**Mean nearest-neighbour distance and lattice parameter c of crystals of space group I4/mcm that contain selenium, as calculated**

For 8 crystals of space group I4/mcm that contain selenium we calculated the mean nearest-neighbour distance and lattice parameter c with PET-MAD-S 1.6 in UPET 0.3.1, and the table collects the results.

| crystal | mean nearest-neighbour distance (Å) | c (Å) |
|---|---|---|
| PbSe2 | 2.661 | 7.83 |
| InTlSe2 | 2.832 | 6.92 |
| ZnPbSe2 | 2.684 | 6.75 |
| GaTlSe2 | 2.637 | 6.45 |
| NaGaSe2 | 2.622 | 6.38 |
| AlTlSe2 | 2.610 | 6.38 |
| AlGaSe2 | 2.576 | 6.20 |
| GaHgSe2 | 2.571 | 6.05 |

Of all the crystals here, PbSe2 has the largest lattice parameter c, at 7.83 Å, and GaHgSe2 has the smallest, at 6.05 Å. As a rough pattern, crystals with a larger mean nearest-neighbour distance also tend to have a larger lattice parameter c, though not every pair follows it. InTlSe2 and PbSe2 go against the trend. InTlSe2 has the larger mean nearest-neighbour distance of the two (2.832 Å versus 2.661 Å), but its lattice parameter c of 6.92 Å is smaller than the 7.83 Å we get for PbSe2. For the 4 crystals that contain gallium, the lattice parameter c averages 6.27 Å, compared with 6.97 Å for the remaining ones.